Calculations with PBEsol+D3(BJ), performed in GPAW 26.7.0, provide the maximum gap near the Fermi level and maximum atomic spin moment of the 6 point defects in crystals that contain silicon gathered in the following table. Structural relaxation had been carried out beforehand with r2SCAN, and these structures were used without change.

| crystal | crystal structure | defect | max. gap near the Fermi level (eV) | max. spin moment of an atom (μB) |
|---|---|---|---|---|
| SiO2 | I-42d | F-doped, cell of 24 atoms | 4.52 | 0.15 |
| Mg2SiO4 | P-3m1 | F-doped, cell of 42 atoms | 3.00 | 0.29 |
| Si3GeO8 | C2 | Si vacancy (site 1 of 2), cell of 23 atoms | 2.94 | 0.59 |
| Si5GeN8 | Pm | N vacancy (site 2 of 8), cell of 27 atoms | 1.73 | 0.21 |
| SiC | zinc blende | Mg-doped, cell of 54 atoms | 0.70 | 0.11 |
| SnSiO4 | Cmmm | 12.5% N | 0.69 | 0.31 |

The maximum atomic spin moment does not follow the maximum gap near the Fermi level in any recognizable way across these crystals.